Calculations with PBEsol, run in GPAW, supply the density of states near the Fermi level and mean nearest-neighbour distance of the 8 films that contain manganese in the table.

| crystal | crystal structure | film | DOS within 0.2 eV of the Fermi level (states/eV per atom) | mean nearest-neighbour distance (Å) |
|---|---|---|---|---|
| MnZnSe2(10-10) | P-3m1 | 9.8 Å | 0.303 | 2.604 |
| MgMn2AlGe2(001) | – | 12 Å, Mg at the surface | 0.395 | 2.547 |
| Mn2Ga5(100) | P4/mbm | 8.7 Å | 0.461 | 2.548 |
| MgMn2GaGe2(100) | – | 8 Å, Ga at the surface | 0.579 | 2.528 |
| Mn2AsP(010) | Pmc2_1 | 11.8 Å | 0.613 | 2.272 |
| MnAl(110) | P4/mmm | 15.5 Å | 0.657 | 2.569 |
| MnSn2(101) | I4/mcm | 4.1 Å | 0.659 | 2.629 |
| MnMo(010) | Cmmm | 12.7 Å | 1.136 | 2.542 |

In this set, the mean nearest-neighbour distance does not follow the density of states near the Fermi level in any recognizable way.